Here are band gap and formation energy of 16 crystals of space group R3m that contain sulfur. Every number comes from a PBE calculation in VASP. Not all of these crystals are necessarily makeable. The calculations don't address that, and some exist only on paper.

```
crystal,band gap (eV),formation energy (eV/atom)
Mg2Zn3S5,2.3,-1.037
Mg3PbS4,1.6,-1.123
Tl3AsS3,1.2,-0.311
Ge4SnTe4S,0.6,-0.151
Pb7Se3S4,0.5,-0.553
GdAgS2,0.3,-1.128
CdSn4Te4S,0.2,-0.293
Co3Sn2SeS,0.0,-0.285
ZnHg4Te3S2,0.0,-0.175
AgPb4Se4S4,0.0,-0.055
Cu5TeSe2S2,0.0,-0.125
Hg5Te2Se2S,0.0,-0.148
Hg7Se5S2,0.0,-0.174
CuSbS2,0.0,-0.020
Hg5TeSe2S2,0.0,-0.141
Zn5Hg2Te6S,0.0,-0.365
```

There is an inverse tendency between formation energy and band gap. Where the formation energy is higher, the band gap is mostly smaller. Ge4SnTe4S and Zn5Hg2Te6S do not fit the tendency. The formation energy of Ge4SnTe4S is higher (−0.151 eV/atom against −0.365 eV/atom), while its band gap is larger (0.6 eV against 0.0 eV). Of all entries, CuSbS2 has the highest formation energy, at −0.020 eV/atom. GdAgS2 has the lowest, at −1.128 eV/atom. Mg3PbS4 and GdAgS2 have nearly the same formation energy (−1.123 eV/atom and −1.128 eV/atom) but clearly different band gap (1.6 eV and 0.3 eV).